Calculations with PET-OMat-S+D3(BJ) in UPET 0.3.1 provide the Debye temperature, minimum optical phonon frequency, bulk modulus and Poisson's ratio of 7 crystals of space group Imm2, which are given in the table below.

\begin{tabular}{lrrrr}
\hline
crystal & elastic Debye temperature (K) & min. optical phonon at Γ (cm⁻¹) & bulk modulus (GPa) & Poisson's ratio \\
\hline
Ga2B3PN4 & 916.6 & 148 & 222.88 & 0.21 \\
AlGa4In2N7 & 541.9 & 73 & 161.58 & 0.27 \\
Hf3Si3N8 & 372.7 & 72 & 159.63 & 0.36 \\
AlGa4In2P7 & 380.2 & 49 & 77.08 & 0.27 \\
AlGa4In2As7 & 290.2 & 38 & 62.89 & 0.28 \\
Zn2HgSe2S & 222.2 & 31 & 60.12 & 0.34 \\
AlGa4In2Sb7 & 230.4 & 30 & 48.15 & 0.28 \\
\hline
\end{tabular}

On the whole, the crystals with the higher Debye temperature are those with the lower Poisson's ratio. Compare Hf3Si3N8 with AlGa4In2Sb7. The Debye temperature is higher for Hf3Si3N8 (372.7 K, against 230.4 K), while the Poisson's ratio of Hf3Si3N8 is higher (0.36, against 0.28).